# Results for sheets that contain bismuth: in-plane Young's modulus and mean nearest-neighbour distance

This memo collects calculated in-plane Young's modulus and mean nearest-neighbour distance for 9 sheets that contain bismuth. The calculations were run with PET-OMAD-S in UPET.

```
crystal      in-plane Young's modulus (N/m)  mean nearest-neighbour distance (Å)
GeBi2S4                                  64                               2.6870
Ge2Bi2S5                                100                               2.6942
SnBiSbSe4                                53                               2.8753
GeBi2Te2Se2                              57                               2.9107
Bi4Te3Se2S                               50                               2.9555
Bi2TeSe2                                 38                               2.9588
InBiSb2Te6                               45                               2.9811
GeBi2Te4                                 58                               3.0042
BiSbTe3                                  40                               3.0389
```

Of the crystals in the table, BiSbTe3 has the largest mean nearest-neighbour distance, at 3.0389 Å, and GeBi2S4 has the smallest, at 2.6870 Å. The mean nearest-neighbour distance and the in-plane Young's modulus mostly move in opposite directions. A crystal with a larger mean nearest-neighbour distance usually has a lower in-plane Young's modulus.

Compare GeBi2Te4 and Bi4Te3Se2S: the mean nearest-neighbour distance is larger for GeBi2Te4 (3.0042 Å as opposed to 2.9555 Å), yet the in-plane Young's modulus of GeBi2Te4 is higher, at 58 N/m against 50 N/m. Although GeBi2S4 and Ge2Bi2S5 share almost the same mean nearest-neighbour distance (2.6870 Å against 2.6942 Å), the in-plane Young's modulus of GeBi2S4 is 64 N/m and that of Ge2Bi2S5 is 100 N/m.